This memo covers 14 crystals that contain silicon. For each one the table gives formation energy, minimum direct gap, volume per atom and density, as calculated with PBE in VASP.

\begin{tabular}{lrrrrr}
\hline
crystal & structure & formation energy (eV/atom) & minimum direct gap (eV) & volume per atom (Å³) & density (g/cm³) \\
\hline
LaScSi2O7 & C2 & -3.188 & 4.75 & 13.08 & 4.06 \\
BaZrSi3O9 & P-6c2 & -3.050 & 4.78 & 14.74 & 3.68 \\
ZrHfSiGeO8 & I-4m2 & -2.868 & 4.71 & 11.53 & 5.98 \\
ZrSiO4 & P-42\_1m & -2.856 & 2.73 & 10.44 & 4.86 \\
HfSi3O8 & Cmmm & -2.699 & 3.35 & 9.19 & 5.88 \\
HfSi3O8 & Immm & -2.693 & 3.61 & 9.27 & 5.83 \\
AlTlSiO4 & P6\_3 & -2.508 & 4.31 & 15.61 & 4.91 \\
Si3GeO8 & P2/m & -2.345 & 3.52 & 8.45 & 4.66 \\
SiGeSnO6 & P2 & -1.867 & 2.76 & 17.65 & 3.30 \\
Zr5SiN8 & I-4 & -1.295 & 1.57 & 13.60 & 5.20 \\
Ti3Si3N8 & P-6 & -1.133 & 2.11 & 12.32 & 3.27 \\
Si3SnS8 & C2 & -0.554 & 2.28 & 24.89 & 2.55 \\
SiGeSnS6 & Cc & -0.385 & 1.87 & 25.75 & 2.95 \\
ZrSi3C4 & P3m1 & -0.128 & 1.20 & 11.90 & 3.90 \\
\hline
\end{tabular}

The density is highest for ZrHfSiGeO8, at 5.98 g/cm³, and lowest for Si3SnS8, at 2.55 g/cm³. Sorting by density mostly sorts by volume per atom in reverse: crystals with a higher density generally show a smaller volume per atom. ZrHfSiGeO8 and Si3GeO8 are a case where it does not hold. ZrHfSiGeO8 has 5.98 g/cm³ for density and Si3GeO8 has 4.66 g/cm³, yet the volume per atom of ZrHfSiGeO8 is larger, at 11.53 Å³ against 8.45 Å³. ZrHfSiGeO8 has the larger volume per atom, yet it is the denser of the two. The reason is that its atoms are heavier on average, 42 u against 24 u for Si3GeO8. The same kind of exception shows up for AlTlSiO4 and Ti3Si3N8. Although AlTlSiO4 has the higher density of the two (4.91 g/cm³ vs. 3.27 g/cm³), its volume per atom of 15.61 Å³ is larger than the 12.32 Å³ of Ti3Si3N8. Even with more room per atom, AlTlSiO4 comes out denser than Ti3Si3N8. That is down to mean atomic mass: 46 u for AlTlSiO4 versus 24 u for Ti3Si3N8.

Keep in mind that these calculations cannot show whether all of these crystals can be made. Some of them exist only on paper.